Calculated formation energy and volume per atom of crystals of space group Cm that contain nitrogen

This table holds calculated formation energy and volume per atom of 7 crystals of space group Cm that contain nitrogen. Method: PBEsol, program: VASP.

| crystal | formation energy (eV/atom) | volume per atom (Å³) |
|---|---|---|
| NbV3N5 | -1.1482 | 9.5 |
| TaVN | -1.0483 | 11.8 |
| Na3LiGe8N12 | -0.3729 | 12.0 |
| Al2B2SbN3 | -0.5340 | 13.6 |
| Al2In2AsN3 | -0.4412 | 15.3 |
| Al3GaIn2As3N3 | -0.2790 | 17.9 |
| Ga5In2Sb5N2 | -0.0213 | 21.7 |

The largest volume per atom belongs to Ga5In2Sb5N2 (21.7 Å³), the smallest to NbV3N5 (9.5 Å³). A larger volume per atom is mostly found in crystals whose formation energy is higher. Na3LiGe8N12 does not fit this trend. Its formation energy is higher than that of Al2B2SbN3 (-0.3729 eV/atom against -0.5340 eV/atom), yet its volume per atom is smaller (12.0 Å³ against 13.6 Å³). Mean volume per atom: 18.3 Å³ for the 3 crystals that contain indium, 11.7 Å³ for the rest. Calculations of this kind leave open whether all these crystals can be made. Some exist only on paper.